This entry collects calculated values of the maximum zone-centre phonon frequency without LO shift and density for 15 crystals that contain gallium. All calculations were carried out in UPET 0.3.1 at the PET-MAD-S 1.6 level.

```
crystal            max. phonon at Γ, no LO shift (cm⁻¹)  density (g/cm³)
Al2GaP3 (Imm2)                                      438            2.933
Ga2AsCl (Pmn2_1)                                    297            3.887
AlGaSbP (Pmm2)                                      392            4.225
Al2GaSb2P (Imm2)                                    412            4.230
Al2GaSb3 (P3m1)                                     323            4.612
VGaSb4Se10 (Cm)                                     343            5.021
GaSbAs2 (P-4m2)                                     212            5.064
Ga2GeTe (I-42d)                                     295            5.340
Ga4Sb3As2N3 (Cm)                                    732            5.779
GaInBSb3 (Imm2)                                     495            5.815
GaN (zinc blende)                                   550            6.112
Sc2Ga2InN5 (R-3m)                                   688            6.394
LaGa2 (I4_1/amd)                                    215            6.537
YGa2InN4 (R3m)                                      644            7.250
GaCuAu2 (Heusler)                                   139           14.402
```

Within this table, the density and the maximum zone-centre phonon frequency without LO shift show no clear relation to each other.